Listed below are 7 crystals of three elements together with their electronic permittivity, formation energy and static permittivity, as calculated with PBEsol in the unnamed plane-wave code.

\begin{tabular}{lrrr}
\hline
crystal & electronic relative permittivity & formation energy (eV/atom) & static relative permittivity \\
\hline
NaBF4 (Cmcm) & 1.78 & -2.98 & 4.72 \\
CsInS2 (I4/mcm) & 4.88 & -0.95 & 8.33 \\
MgZn4Te5 (I-4m2) & 8.25 & -0.48 & 10.75 \\
ScGa2N3 (Cmc2\_1) & 6.24 & -0.94 & 12.08 \\
BaSr3O8 (Immm) & 3.46 & -1.96 & 17.00 \\
Sr2SnO4 (Cmce) & 4.00 & -2.48 & 22.72 \\
Sc5AlN6 (P-6m2) & 7.42 & -1.78 & 26.24 \\
\hline
\end{tabular}

In this set, no crystal exceeds MgZn4Te5 in formation energy (−0.48 eV/atom), and none falls below NaBF4 (−2.98 eV/atom). On the whole, the formation energy is higher in crystals whose electronic permittivity is higher, although not in every case. A counterexample is provided by Sr2SnO4 and BaSr3O8. With an electronic permittivity of 4.00, Sr2SnO4 lies above BaSr3O8 at 3.46, but its formation energy, at −2.48 eV/atom, is lower than the −1.96 eV/atom found for BaSr3O8.